For 11 crystals of space group Cm, the Poisson's ratio, formation energy, transverse speed of sound and bulk modulus given here were obtained from LDA calculations carried out with CP2K.

| crystal | Poisson's ratio | formation energy (eV/atom) | transverse speed of sound (km/s) | bulk modulus (GPa) |
|---|---|---|---|---|
| Sb4TeSe5 | 0.24 | −0.217 | 2.102 | 44 |
| Al2GaSb2As | 0.26 | −0.254 | 2.770 | 62 |
| Ga3InSb3As | 0.26 | −0.157 | 2.350 | 56 |
| Al2GaInSb4 | 0.26 | −0.155 | 2.417 | 54 |
| Al2InSb2As | 0.27 | −0.227 | 2.529 | 57 |
| AlIn3SbAsP2 | 0.29 | −0.221 | 2.501 | 64 |
| Sc2GaInS6 | 0.29 | −1.387 | 2.671 | 57 |
| Ga3InAsN3 | 0.30 | −0.275 | 3.075 | 130 |
| ZnInCuSe3 | 0.33 | −0.496 | 2.133 | 69 |
| GaInAsN | 0.33 | −0.129 | 2.247 | 78 |
| ZnCd2HgSe4 | 0.36 | −0.467 | 1.668 | 58 |

The Poisson's ratio ranges from 0.24 for Sb4TeSe5 up to 0.36 for ZnCd2HgSe4. There is a general tendency for the bulk modulus to be higher in crystals whose Poisson's ratio is higher. ZnCd2HgSe4 and Ga3InAsN3 go against this: ZnCd2HgSe4 has the higher Poisson's ratio of the two (0.36 against 0.30), yet its bulk modulus is lower (58 GPa against 130 GPa). A further exception concerns Sc2GaInS6 and Al2GaSb2As: Sc2GaInS6 has the higher Poisson's ratio of the two, 0.29 against 0.26, yet its bulk modulus is lower than that of Al2GaSb2As, with 57 GPa compared with 62 GPa.